# Computed Poisson's ratio, density, bulk modulus and minimum direct gap, crystals of two elements

The Poisson's ratio, density, bulk modulus and minimum direct gap shown here were calculated for 8 crystals of two elements with SIESTA at the LDA level.

```
crystal,structure,Poisson's ratio,density (g/cm³),bulk modulus (GPa),minimum direct gap (eV)
LiCl,rock salt,0.22,2.285,43,6.79
HfS2,P6_3mc,0.26,6.399,46,1.68
MgBr2,CdI2 type,0.26,4.046,25,4.31
MgBr2,R-3m,0.28,4.064,25,4.32
HfO2,rutile,0.31,9.658,245,3.84
BaF2,fluorite,0.33,5.218,73,6.87
MgS,zinc blende,0.36,2.091,58,3.39
TiO2,I4_1/amd,0.38,4.000,193,2.42
```

Most crystals with a higher bulk modulus also have a higher Poisson's ratio, with some exceptions. HfO2 and MgS go against this. HfO2 has the higher bulk modulus (245 GPa against 58 GPa), yet its Poisson's ratio, 0.31, is lower than that of MgS, 0.36. The highest Poisson's ratio belongs to TiO2 with 0.38, the lowest Poisson's ratio to LiCl with 0.22.